### Band gap, density and volume per atom for crystals that contain magnesium

VASP 6.6.1 was used with PBEsol to calculate the band gap, density and volume per atom of the 10 crystals that contain magnesium tabulated below. Mean atomic masses are included for reference and are derived from the formulae, not from the calculations.

```
crystal        structure  band gap (eV)  density (g/cm³)  mean atomic mass (u)  volume per atom (Å³)
Na2Mg2SeC           Pmm2            0.0            2.364                 30.93                21.723
MgZn2O3           P6_3mc            1.3            4.739                 33.84                11.860
Sr2MgWO6          P4/mbm            0.0            6.338                 47.94                12.559
Mg5PbSe3S3            Cm            2.0            3.543                 55.15                25.850
Mg3SbN             Pm-3m            0.7            4.241                 41.74                16.342
Mg3ZnTe2SeS           Pm            1.2            3.827                 63.07                27.365
Mg8TeSe4S3          R-3m            1.3            3.836                 45.88                19.860
Mg2CdP2            P-4m2            0.0            3.823                 44.59                19.372
MgTiN2              R-3m            0.3            4.301                 25.05                 9.669
MgAl2        cubic Laves            0.0            2.341                 26.09                18.508
```

In most cases, the entries with a higher density are those with a smaller volume per atom. One counter-example is Mg3ZnTe2SeS, whose density of 3.827 g/cm³ is higher than the 2.341 g/cm³ of MgAl2. Even so, its volume per atom is larger, at 27.365 Å³ compared with 18.508 Å³. Density is mean atomic mass over volume per atom, so the higher density of Mg3ZnTe2SeS comes from its heavier atoms (63.07 u, against 26.09 u for MgAl2), even though each atom has more room. Sr2MgWO6 and MgTiN2 also run against the trend. At 6.338 g/cm³, the density of Sr2MgWO6 is higher than that of MgTiN2, which is 4.301 g/cm³. Even so, Sr2MgWO6 has the larger volume per atom: 12.559 Å³, compared with 9.669 Å³ for MgTiN2. With a mean atomic mass of 47.94 u against 25.05 u, Sr2MgWO6 is the denser crystal, even though its volume per atom is larger than that of MgTiN2. Mg3ZnTe2SeS (3.827 g/cm³) and Mg2CdP2 (3.823 g/cm³) are almost matched in density, yet their volume per atom differs noticeably, at 27.365 Å³ and 19.372 Å³ respectively. The largest volume per atom in the table belongs to Mg3ZnTe2SeS (27.365 Å³), and the smallest to MgTiN2 (9.669 Å³).